In the table that follows, 8 crystals of space group R-3 are listed together with their volume per atom and minimum direct gap, as calculated with LDA in CP2K.

```
crystal    volume per atom (Å³)  minimum direct gap (eV)
MgZrB2O6                  9.670                      4.4
CaGeO3                   11.257                      4.6
Sc2O3                    11.788                      4.1
La2TiZnO6                11.850                      3.0
NaSbO3                   12.768                      2.8
CaSnO3                   12.960                      3.5
CaPbO3                   13.766                      2.1
KSbO3                    15.078                      2.9
```

At one end of the range lies KSbO3, with a volume per atom of 15.078 Å³, and at the other end lies MgZrB2O6, with a volume per atom of 9.670 Å³. The minimum direct gap tends to be smaller where the volume per atom is larger.

An exception is provided by CaGeO3 and MgZrB2O6. The volume per atom is larger for CaGeO3, at 11.257 Å³ compared with 9.670 Å³, yet the minimum direct gap of CaGeO3 is larger, at 4.6 eV compared with 4.4 eV. A nearly equal volume per atom is found for Sc2O3 (11.788 Å³) and La2TiZnO6 (11.850 Å³), whereas the minimum direct gap is 4.1 eV for the former and 3.0 eV for the latter. Compared with measurement, LDA usually yields slightly smaller volumes and therefore slightly higher densities.